### Calculated elastic constant C11 and longitudinal speed of sound of crystals that contain vanadium

The table lists the elastic constant C11 and longitudinal speed of sound of 11 crystals that contain vanadium. All values were calculated with SevenNet-0 in SevenNet.

```
crystal           structure  C11 (GPa)  longitudinal speed of sound (km/s)
V6CN2                 P-31m        382                                8.08
La2NbVO8                I-4        169                                5.42
VWC2                  P-6m2        415                                6.55
Ba3VGa3Si2O14          P321        139                                5.54
V3CdN                 Pm-3m        341                                6.34
TaNbV2O10                P4        193                                5.64
Li2NbVO6                R-3        233                                7.36
ZrV2            cubic Laves        145                                4.68
VMnAlCo               F-43m        226                                5.59
Sm2NbVO8                I-4        192                                5.36
VFeSb          half-Heusler        171                                4.30
```

The highest elastic constant C11 in the table belongs to VWC2 (415 GPa). The lowest elastic constant C11 belongs to Ba3VGa3Si2O14 (139 GPa). Elastic constant C11 and longitudinal speed of sound mostly rise together. A higher elastic constant C11 usually comes with a higher longitudinal speed of sound. VFeSb and Ba3VGa3Si2O14 go against this trend. The elastic constant C11 of VFeSb is higher (171 GPa against 139 GPa). Yet its longitudinal speed of sound is lower: 4.30 km/s against 5.54 km/s. On average, the elastic constant C11 is 185 GPa for the 5 crystals that contain oxygen. For the rest, it is 280 GPa.

Calculations of this kind cannot confirm that each crystal can be made. Some of them exist only on paper.